Maximum shift of a host atom, outward shift of the neighbours, defect formation energy and density of states near the Fermi level of point defects in crystals that contain aluminium from calculation

For 12 point defects in crystals that contain aluminium, the table reports maximum shift of a host atom, outward shift of the neighbours, defect formation energy and density of states near the Fermi level. All entries come from PBEsol calculations run in the unnamed plane-wave code.

```
crystal      crystal structure                                                                  defect  max. shift of a host atom (Å)  mean outward shift of neighbours (Å)  defect formation energy (eV)  DOS within 0.4 eV of the Fermi level (states/eV per atom)
Al6Cu5Ir                  Pmmm                             Cu vacancy (next to 8 Al), cell of 23 atoms                           0.09                                  -0.1                         0.152                                                       0.24
Ta2NbAl12W                Pmmm                              Al vacancy (site 6 of 6), cell of 31 atoms                           0.14                                  -0.1                         2.113                                                       0.25
AlNi                 CsCl type                                            Al vacancy, cell of 31 atoms                           0.03                                   0.0                         1.373                                                       0.47
Al6Co3NiRu2               Pmmm                                     Ni-on-Ru antisite, cell of 24 atoms                           0.04                                   0.0                        -0.024                                                       0.43
Ti3Al5Co4                   Pm                       Al-on-Ti antisite (site 2 of 3), cell of 24 atoms                           0.12                                   0.0                         0.704                                                       0.68
TiNbAl12W2              I4/mmm                                      Nb-on-W antisite, cell of 32 atoms                           0.01                                   0.0                        -1.228                                                       0.27
TaAl4Ir5                P4/mmm                       Al-on-Ir antisite (8-fold site), cell of 40 atoms                           0.05                                   0.0                         2.365                                                       0.25
Ti2AlN                    Cmcm  N vacancy, −0.5% biaxial strain in the (10-10) plane, cell of 31 atoms                           0.06                                   0.1                         4.985                                                       0.54
Ti6AlSiC4                P-6m2                               C vacancy (site 2 of 2), cell of 47 atoms                           0.07                                   0.1                         2.356                                                       0.36
Zr5Al2C3                  R-3m                               C vacancy (site 1 of 2), cell of 29 atoms                           0.07                                   0.1                         2.613                                                       0.44
ThAl4C4                   I4/m                                     Th-on-Al antisite, cell of 27 atoms                           0.32                                   0.2                         2.157                                                       0.12
Zr2Al4C5                  R-3m                              Al vacancy (site 1 of 2), cell of 43 atoms                           0.48                                   0.3                         5.762                                                       0.12
```

Among all entries, the Al vacancy in Zr2Al4C5 shows the highest defect formation energy (5.762 eV) and the Nb-on-W antisite in TiNbAl12W2 the lowest (-1.228 eV). As a rule, though not always, the entries with a higher defect formation energy also show a larger outward shift of the neighbours. The Al vacancy in Ta2NbAl12W and the Ni-on-Ru antisite in Al6Co3NiRu2 run against this tendency: the Al vacancy in Ta2NbAl12W has the higher defect formation energy of the two (2.113 eV against -0.024 eV), yet its outward shift of the neighbours is smaller (-0.1 Å against 0.0 Å). The 4 crystals that contain carbon have a mean defect formation energy of 3.222 eV, the others one of 1.305 eV.

Neutral defects only, with energies for atoms exchanged with the pure elements.